Single layers: minimum direct gap, electron affinity and ionisation energy

Here are minimum direct gap, electron affinity and ionisation energy for 9 single layers. All values come from LAK calculations run in VASP. The crystal structures were relaxed beforehand with PBEsol.

```
crystal	minimum direct gap (eV)	electron affinity (eV)	ionisation energy (eV)
NiRuCl6	0.51	6.13	6.6
PbP	0.89	4.74	5.6
Sb2Te3	0.95	3.81	4.8
ZrTiSn2S8	1.51	5.65	7.0
Sb2S3	1.63	3.84	5.5
In8Te2Se5S	2.26	3.77	6.0
SiP	2.54	3.68	6.2
SnPHS3	2.72	3.49	6.0
ZnCdF4	4.67	4.51	9.2
```

Of all crystals in the table, ZnCdF4 has the largest minimum direct gap (4.67 eV) and NiRuCl6 the smallest minimum direct gap (0.51 eV). There is a general tendency for a larger electron affinity to come with a smaller minimum direct gap. Not every pair follows it. For ZnCdF4 the electron affinity is 4.51 eV and for In8Te2Se5S it is 3.77 eV, but the minimum direct gap of ZnCdF4 (4.67 eV) is larger than that of In8Te2Se5S (2.26 eV).